## Crystals that contain lanthanum: mean nearest-neighbour distance and band gap

I ran PW91 calculations in VASP 6.6.1 for 9 crystals that contain lanthanum, and the table collects the resulting mean nearest-neighbour distance and band gap. The mean atomic mass is not a result of the calculations. I read it off the formula.

| crystal | structure | mean nearest-neighbour distance (Å) | band gap (eV) | mean atomic mass (u) |
|---|---|---|---|---|
| LaPd2Si | R-3m | 2.6964 | 0.00 | 95 |
| LaNi2Si2 | I4/mmm | 2.5194 | 0.00 | 62 |
| LaC2 | I4/mmm | 1.7418 | 0.00 | 54 |
| LaCu2Si2 | I4/mmm | 2.5879 | 0.00 | 64 |
| LaAgSO | P3m1 | 2.4225 | 0.17 | 74 |
| Ba2LaRuO6 | R-3 | 2.1822 | 0.17 | 61 |
| LaLu2YO6 | P4/mmm | 2.2674 | 2.07 | 67 |
| LaYSc2O6 | P4/mmm | 2.1801 | 2.58 | 41 |
| LaYAl2O6 | P4/mmm | 2.0328 | 3.15 | 38 |

The largest mean nearest-neighbour distance in the table belongs to LaPd2Si, at 2.6964 Å, and the smallest to LaC2, at 1.7418 Å. Crystals with a higher mean atomic mass mostly turn out to have a larger mean nearest-neighbour distance as well.

LaAgSO and LaCu2Si2 break the pattern. With 74 u, LaAgSO has the higher mean atomic mass (against 64 u for LaCu2Si2), while its mean nearest-neighbour distance of 2.4225 Å is smaller than the 2.5879 Å of LaCu2Si2. LaLu2YO6 and LaNi2Si2 also go against the trend. With 67 u, the mean atomic mass of LaLu2YO6 is higher than the 62 u of LaNi2Si2, but its mean nearest-neighbour distance is smaller, at 2.2674 Å compared with 2.5194 Å.

Calculations like these cannot tell us whether all of these crystals can actually be made, and some of them exist only on paper.